Crystals that contain tellurium: calculated volume per atom and density

This entry collects volume per atom and density for 16 crystals that contain tellurium. The values come from PBEsol calculations carried out in the unnamed code.

```
crystal         structure  volume per atom (Å³)  density (g/cm³)
KTe2Se6              R-3m                 33.30            4.255
Mg2TeSe              R-3m                 22.95            4.615
Zn6TeSeS4            P3m1                 21.08            4.773
Zn5Te2S3               C2                 22.34            5.043
BaSrTe2              R-3m                 38.86            5.130
Zn2TeSe             P-4m2                 25.06            5.588
BeCd2Te3             Imm2                 29.56            5.773
Zn3CdTe4           P6_3mc                 29.38            5.786
In3Te4              Fd-3m                 33.60            6.036
Ge2BiSb3Te5Se3         Cm                 29.90            6.325
Zn2CdHgTe2Se2          Pc                 28.11            6.328
GaInTe3               R32                 29.56            6.373
Ga2Pb2Te5              Cm                 32.47            6.772
ZnTe            NiAs type                 22.83            7.018
GaAgTe2            I4/mcm                 24.81            7.242
Pb3Te2S              Cmcm                 30.97            8.121
```

In this table there is no clear relation between the volume per atom and the density. Density is given by the ratio of mean atomic mass to volume per atom, and with u and Å³ as units a factor of 1.6605 yields g/cm³. In terms of volume per atom, BaSrTe2 comes top with 38.86 Å³ and Zn6TeSeS4 bottom with 21.08 Å³. Among the 6 crystals that contain zinc, the volume per atom averages 24.80 Å³. Among the remaining crystals it averages 30.60 Å³.